### Table of maximum gap near the Fermi level, distance to the site's neighbours and change in volume per atom for point defects in crystals that contain antimony

The table listed the maximum gap near the Fermi level, distance to the site's neighbours and change in volume per atom of 13 point defects in crystals that contain antimony, calculated with rev-vdW-DF2 in VASP.

```
crystal      crystal structure                                              defect  max. gap near the Fermi level (eV)  mean distance to neighbours (Å)  change in volume (%)
GeBiSb3Te7                P3m1                                            14.3% Br                                0.22                           3.1725                 0.947
BiSbTe2Se                   Cm                          Ge-doped, cell of 30 atoms                                0.36                           2.9790                -1.986
Bi3SbTe6                   R3m                                            5.56% As                                0.21                           2.8618                -1.753
Sb2S3                     C2/m                          Mg-doped, cell of 30 atoms                                0.79                           2.5007                -2.765
GeBiSbTe4                  R3m                          Se-doped, cell of 28 atoms                                0.37                           2.8966                -0.915
SnBiSbTe4                  R3m                          Zr-doped, cell of 28 atoms                                0.56                           2.9563                -0.551
ScGe2SbTe5                P3m1                          Pb-doped, cell of 36 atoms                                0.40                           3.2003                 0.564
Sb2Te2S                    R3m  12.5% Bi, +1.2% biaxial strain in the (0001) plane                                0.27                           3.1697                -0.100
Sb2TeSe2                  R-3m                          Ge-doped, cell of 35 atoms                                0.24                           2.9322                -1.880
GeSb2Te4                   R3m                          Mg-doped, cell of 28 atoms                                0.25                           2.9808                -1.739
Ge2Sb2Te5                P-3m1                                                5% I                                0.22                           3.1497                 0.356
Sb2Te3                    R-3m                          Hg-doped, cell of 35 atoms                                0.35                           3.1566                -0.583
GeSb2Te2Se2                R3m                          Cl-doped, cell of 28 atoms                                0.31                           3.0813                 0.505
```

The table showed a tendency for crystals of larger distance to the site's neighbours to have a larger change in volume per atom. Not every crystal followed this tendency. Ge-doped BiSbTe2Se, with a distance to the site's neighbours of 2.9790 Å, had a larger distance to the site's neighbours than Se-doped GeBiSbTe4 (2.8966 Å), yet its change in volume per atom of -1.986 % was smaller than the -0.915 % of Se-doped GeBiSbTe4. Another exception was found for Sb2Te2S with 12.5% Bi and Cl-doped GeSb2Te2Se2. Although Sb2Te2S with 12.5% Bi had the larger distance to the site's neighbours, at 3.1697 Å compared with 3.0813 Å for Cl-doped GeSb2Te2Se2, its change in volume per atom (-0.100 %) was smaller than that of Cl-doped GeSb2Te2Se2 (0.505 %). GeBiSb3Te7 with 14.3% Br showed the largest change in volume per atom in the table (0.947 %), while the smallest change in volume per atom, -2.765 %, was found for Mg-doped Sb2S3.